# Table of formation energy and maximum zone-centre phonon frequency without LO shift for crystals of space group I-4m2 that contain germanium

Calculations with SevenNet-0 in SevenNet 0.13.0 provided the formation energy and maximum zone-centre phonon frequency without LO shift of the 8 crystals of space group I-4m2 that contain germanium listed here.

```json
[
  {"crystal": "Hf2SiGeO8", "formation energy (eV/atom)": -2.92, "max. phonon at Γ, no LO shift (cm⁻¹)": 936.7},
  {"crystal": "Zr2SiGeO8", "formation energy (eV/atom)": -2.81, "max. phonon at Γ, no LO shift (cm⁻¹)": 923.6},
  {"crystal": "YTaSiGeO8", "formation energy (eV/atom)": -2.65, "max. phonon at Γ, no LO shift (cm⁻¹)": 871.9},
  {"crystal": "Ti2SiGeO8", "formation energy (eV/atom)": -2.50, "max. phonon at Γ, no LO shift (cm⁻¹)": 930.4},
  {"crystal": "SiGeO4", "formation energy (eV/atom)": -2.06, "max. phonon at Γ, no LO shift (cm⁻¹)": 863.5},
  {"crystal": "GeBi2Te4", "formation energy (eV/atom)": -0.12, "max. phonon at Γ, no LO shift (cm⁻¹)": 101.8},
  {"crystal": "ZrSi4Ge5", "formation energy (eV/atom)": 0.09, "max. phonon at Γ, no LO shift (cm⁻¹)": 345.9},
  {"crystal": "TaSi4Ge5", "formation energy (eV/atom)": 0.20, "max. phonon at Γ, no LO shift (cm⁻¹)": 341.4}
]
```

Crystals with a higher maximum zone-centre phonon frequency without LO shift mostly have a lower formation energy. Ti2SiGeO8 does not follow this tendency: its maximum zone-centre phonon frequency without LO shift is higher than that of Zr2SiGeO8 (930.4 cm⁻¹ compared with 923.6 cm⁻¹), yet its formation energy is higher (−2.50 eV/atom compared with −2.81 eV/atom). The mean maximum zone-centre phonon frequency without LO shift is 905.2 cm⁻¹ for the 5 crystals that contain oxygen and 263.0 cm⁻¹ for all others.